For 7 sheets that contain tellurium, the layer spacing, mean nearest-neighbour distance and density of states near the Fermi level were calculated with LDA using GPAW 26.7.0. The results are collected in the following table.

```
crystal                  form  layer spacing (Å)  mean nearest-neighbour distance (Å)  DOS within 0.2 eV of the Fermi level (states/eV per atom)
HfTeS     parallel, Te over S             6.8545                                2.615                                                       0.26
ZrTe2                2 layers             6.5039                                2.853                                                       0.32
TaTeS                5 layers             6.3929                                2.547                                                       0.73
HfTeSe               3 layers             6.3135                                2.697                                                       0.25
B2TeC     parallel, B over Te             6.1449                                1.779                                                       0.27
CoTe2    parallel, Te over Co             5.7866                                2.484                                                       0.53
Ni2TeSe              2 layers             5.3942                                2.355                                                       0.99
```

There is a general tendency for the layer spacing to be larger in crystals whose mean nearest-neighbour distance is larger. ZrTe2 and HfTeS run against this tendency. ZrTe2 has the larger mean nearest-neighbour distance of the two (2.853 Å against 2.615 Å), yet its layer spacing is smaller (6.5039 Å against 6.8545 Å). HfTeS shows the largest layer spacing, 6.8545 Å, whereas Ni2TeSe shows the smallest, 5.3942 Å.